We start from a table of 14 crystals of space group R3m. The columns give the effective electron mass and mean nearest-neighbour distance, which were obtained from PBEsol calculations run in Quantum ESPRESSO 7.5. Unlike the other columns, the mean atomic mass was not calculated with the method above but worked out from the formula.

```
crystal      electron mass (mₑ)  mean atomic mass (u)  mean nearest-neighbour distance (Å)
Al3InAs4                   0.07                 61.93                                 2.47
Zn4CdSe5                   0.08                 76.88                                 2.45
MgZn4Se5                   0.10                 68.07                                 2.45
Zn3Cd2Se2S3                0.11                 67.51                                 2.40
Ga3InP4                    0.11                 55.99                                 2.37
Al2GaIn4P7                 0.12                 57.13                                 2.42
Pb5Te2Se2S                 0.12                148.12                                 3.07
AlGa3SbP3                  0.13                 56.35                                 2.41
MgZn6O7                    0.16                 37.76                                 1.97
Tl3AsS3                    0.30                112.03                                 2.59
Al3InP4                    0.33                 39.96                                 2.38
LiCNO                      0.69                 12.24                                 1.43
AgCNO                      0.71                 37.47                                 1.48
CaZrO2F2                   1.65                 33.55                                 2.16
```

Now compare mean atomic mass with effective electron mass. On the whole, the crystals with a higher mean atomic mass are the ones whose effective electron mass is smaller. Compare Tl3AsS3 and Ga3InP4. Tl3AsS3 has the higher mean atomic mass, 112.03 u against 55.99 u. But its effective electron mass, 0.30 mₑ, is larger than the 0.11 mₑ of Ga3InP4.

The 4 crystals that contain oxygen have a mean effective electron mass of 0.80 mₑ. For the others, the mean is 0.15 mₑ. Of all the crystals listed, CaZrO2F2 has the largest effective electron mass, 1.65 mₑ, while Al3InAs4 has the smallest, 0.07 mₑ.